Calculations with vdW-DF-C09, run in SIESTA, provide the effective electron mass, effective hole mass and minimum direct gap of the 9 crystals of space group C2/m in the table below. The formula alone fixes the mean atomic mass, so this column does not depend on the calculations.

| crystal | mean atomic mass (u) | electron mass (mₑ) | hole mass (mₑ) | minimum direct gap (eV) |
|---|---|---|---|---|
| Si3CO8 | 18.69 | 0.6 | 1.41 | 2.74 |
| Si3GeO8 | 23.74 | 0.5 | 1.24 | 3.38 |
| Zr2SiGeO8 | 34.26 | 0.4 | 1.74 | 1.10 |
| Hf2SiGeO8 | 48.81 | 0.4 | 1.71 | 1.37 |
| Si3SnO8 | 27.58 | 0.4 | 1.32 | 2.81 |
| Mg3ZnO4 | 25.29 | 0.3 | 1.22 | 3.65 |
| BiSeS | 106.67 | 0.2 | 0.52 | 0.88 |
| PSeS | 47.34 | 0.2 | 0.28 | 0.59 |
| SiGeSn2O8 | 38.84 | 0.2 | 2.34 | 0.89 |

Crystals with a higher mean atomic mass mostly have a smaller minimum direct gap. Compare Hf2SiGeO8 with SiGeSn2O8: the mean atomic mass is 48.81 u for Hf2SiGeO8 and 38.84 u for SiGeSn2O8, while the minimum direct gap is 1.37 eV and 0.89 eV. So the crystal with the higher mean atomic mass here has the larger minimum direct gap. The smallest minimum direct gap belongs to PSeS (0.59 eV), the largest minimum direct gap to Mg3ZnO4 (3.65 eV).